The table below lists the density, density of states near the Fermi level and mean nearest-neighbour distance of 9 crystals of three elements. All values were calculated with PBEsol in VASP.

| crystal | structure | density (g/cm³) | DOS within 0.2 eV of the Fermi level (states/eV per atom) | mean nearest-neighbour distance (Å) |
|---|---|---|---|---|
| Cu2SnO3 | Imm2 | 6.3 | 0.246 | 1.98 |
| HfMoS3 | P2_1/m | 7.1 | 0.273 | 2.45 |
| Tl2BC2 | I4/mmm | 9.9 | 0.281 | 1.87 |
| In2CN | R-3m | 8.1 | 0.357 | 2.35 |
| TaW2Mo2 | C2/m | 15.5 | 0.437 | 2.72 |
| TiNiSi2 | P4/mmm | 5.4 | 0.478 | 2.57 |
| TiTaIr2 | P4/mmm | 16.9 | 0.639 | 2.68 |
| CsCuI3 | P6_3/mmc | 5.5 | 0.734 | 2.99 |
| HfTiIr4 | F-43m | 17.3 | 1.047 | 2.71 |

- Crystals with a larger mean nearest-neighbour distance mostly have a higher density of states near the Fermi level as well, though this is a tendency and not a strict rule.
- The trend does not hold for TaW2Mo2 and TiTaIr2. The mean nearest-neighbour distance is 2.72 Å for TaW2Mo2 and 2.68 Å for TiTaIr2, while the density of states near the Fermi level is 0.437 states/eV per atom and 0.639 states/eV per atom respectively, so the density of states near the Fermi level of TaW2Mo2 is lower.
- Compare TiTaIr2 and HfTiIr4. Their mean nearest-neighbour distances are almost equal, 2.68 Å and 2.71 Å, while the density of states near the Fermi level is 0.639 states/eV per atom for TiTaIr2 and 1.047 states/eV per atom for HfTiIr4.
- The mean nearest-neighbour distance is largest for CsCuI3 (2.99 Å) and smallest for Tl2BC2 (1.87 Å).